# The calculated density of states near the Fermi level and distance to the site's neighbours of a set of point defects in crystals that contain phosphorus

Here are 9 point defects in crystals that contain phosphorus, each with its density of states near the Fermi level and distance to the site's neighbours as calculated using LDA in the unnamed code.

```
crystal	crystal structure	defect	DOS within 0.4 eV of the Fermi level (states/eV per atom)	mean distance to neighbours (Å)
CaMn2AsP	P3m1	Sr-doped, cell of 30 atoms	0.762	2.95
Nb4AsP3	Cm	Sn-doped, +1% biaxial strain in the (001) plane, cell of 24 atoms	0.342	2.66
Mg4P2Se	P4/mmm	Cl-doped, cell of 28 atoms	0.346	2.66
Nb4P3C	P3m1	16.7% S	0.465	2.56
BaPtP	P2_13	As-doped, cell of 48 atoms	0.396	2.46
Ga5AsP2N2	R3m	O-doped, cell of 30 atoms	0.114	2.29
Al2Ga4PN5	P3m1	Sn-doped, cell of 48 atoms	0.092	2.10
Ga3BSbP3	Pmm2	N-doped, cell of 32 atoms	0.178	1.77
B7P2N5	R3m	3.57% Si	0.099	1.77
```

A larger distance to the site's neighbours tends to go with a higher density of states near the Fermi level in this table. One pair that breaks the pattern is Sn-doped Nb4AsP3 and As-doped BaPtP. Although Sn-doped Nb4AsP3 has a larger distance to the site's neighbours (2.66 Å, compared with 2.46 Å for As-doped BaPtP), its density of states near the Fermi level is lower (0.342 states/eV per atom, compared with 0.396 states/eV per atom). Of all the crystals here, Sr-doped CaMn2AsP has the highest density of states near the Fermi level, at 0.762 states/eV per atom, and Sn-doped Al2Ga4PN5 the lowest density of states near the Fermi level, at 0.092 states/eV per atom.